**Computed elastic constant C13 and minimum direct gap of selected crystals that contain caesium**

For 8 crystals that contain caesium, the elastic constant C13 and minimum direct gap were calculated with PBE using VASP 6.6.1. The results are given in the table.

| crystal | structure | C13 (GPa) | minimum direct gap (eV) |
|---|---|---|---|
| CsTlI2 | P4/mmm | 6 | 2.85 |
| CsRbCl2 | R-3m | 10 | 4.81 |
| CsRbAu2 | P4/mmm | 7 | 1.76 |
| Cs2ClF | R-3m | 12 | 4.94 |
| CsRbPtBr3Cl3 | R3m | 5 | 1.71 |
| CsRbF2 | R-3m | 17 | 5.53 |
| CsLaNF | R3m | 23 | 1.52 |
| CsBa2AsCl2 | P-6m2 | 10 | 1.06 |

The largest minimum direct gap in the table is found for CsRbF2, with 5.53 eV. The smallest minimum direct gap is that of CsBa2AsCl2, with 1.06 eV. The elastic constant C13 and the minimum direct gap show no systematic relation here. A mean minimum direct gap of 4.00 eV is found for the 3 crystals that contain fluorine, and one of 2.44 eV for the rest.

The calculations give no information on the synthesizability of all of these crystals. Several exist only as computed structures.